Each row is one of 7 crystals of the CdI2 type. The density of states near the Fermi level, lattice parameter c and net spin moment per atom come from calculations with rVV10. The program was the unnamed code.

| crystal | DOS within 0.2 eV of the Fermi level (states/eV per atom) | c (Å) | net moment per atom (μB) |
|---|---|---|---|
| VSe2 | 0.537 | 6.1788 | 0.260 |
| VS2 | 0.570 | 5.8173 | 0.192 |
| CrS2 | 0.670 | 5.3883 | 0.688 |
| ReTe2 | 0.718 | 6.2697 | 0.350 |
| TiCl2 | 0.762 | 6.2132 | 0.107 |
| VTe2 | 0.879 | 6.5426 | 0.393 |
| FeI2 | 1.113 | 6.6920 | 1.333 |

The highest density of states near the Fermi level belongs to FeI2, with 1.113 states/eV per atom. The lowest density of states near the Fermi level belongs to VSe2, with 0.537 states/eV per atom. Crystals with a higher density of states near the Fermi level tend to have a larger lattice parameter c as well. The rule is not strict.

CrS2 is an exception. Its density of states near the Fermi level is higher than that of VSe2 (0.670 states/eV per atom against 0.537 states/eV per atom). Yet its lattice parameter c is smaller: 5.3883 Å against 6.1788 Å. Here one element is replaced down its group: VS2 0.570 states/eV per atom, VSe2 0.537 states/eV per atom, VTe2 0.879 states/eV per atom. The density of states near the Fermi level shows no steady rise or fall.